Listed below are 13 point defects in crystals that contain indium with their distance to the site's neighbours and maximum gap near the Fermi level. All values were computed with r2SCAN using the unnamed code.

```
crystal	crystal structure	defect	mean distance to neighbours (Å)	max. gap near the Fermi level (eV)
Al2GaInN4	Cm	Si-doped, cell of 32 atoms	1.80	1.79
NbInO4	P2/c	Ge-doped, cell of 24 atoms	2.02	3.14
InCuSe2	I-42d	10% As	2.63	0.40
Sc3Ga2InN6	Cm	Si-doped, cell of 24 atoms	2.02	1.75
AlGaIn2O6	P-6m2	Pb-doped, cell of 40 atoms	2.30	1.42
InSb	zinc blende	25% Gd	3.00	0.75
In2O3	R-3c	Zr-doped, cell of 30 atoms	2.13	1.79
In2Ge2O7	Fd-3m	Si-doped, cell of 44 atoms	1.80	2.06
Sc4In3N7	C2/m	O-doped, cell of 28 atoms	2.33	1.77
Ga5InN6	P3m1	As-doped, cell of 36 atoms	2.30	1.10
GaInAsP	Cm	Si-doped, cell of 36 atoms	2.32	0.78
Ga5In2P7	Imm2	20% Hg	2.52	0.83
AgInTe2	I-42d	As-doped, cell of 32 atoms	2.58	0.50
```

The table shows a broad inverse relation between maximum gap near the Fermi level and distance to the site's neighbours: a larger maximum gap near the Fermi level usually accompanies a smaller distance to the site's neighbours. A deviation: O-doped Sc4In3N7 has maximum gap near the Fermi level 1.77 eV and distance to the site's neighbours 2.33 Å, while As-doped Ga5InN6 has maximum gap near the Fermi level 1.10 eV and distance to the site's neighbours 2.30 Å. Although the maximum gap near the Fermi level of O-doped Sc4In3N7 is larger, its distance to the site's neighbours is larger. Extremes of maximum gap near the Fermi level: maximum 3.14 eV (Ge-doped NbInO4), minimum 0.40 eV (InCuSe2 with 10% As). Crystals that contain oxygen (4 in the table) average 2.10 eV in maximum gap near the Fermi level, against 1.07 eV for the others. Si-doped Al2GaInN4 and O-doped Sc4In3N7 have almost the same maximum gap near the Fermi level (1.79 eV and 1.77 eV) but clearly different distance to the site's neighbours (1.80 Å and 2.33 Å).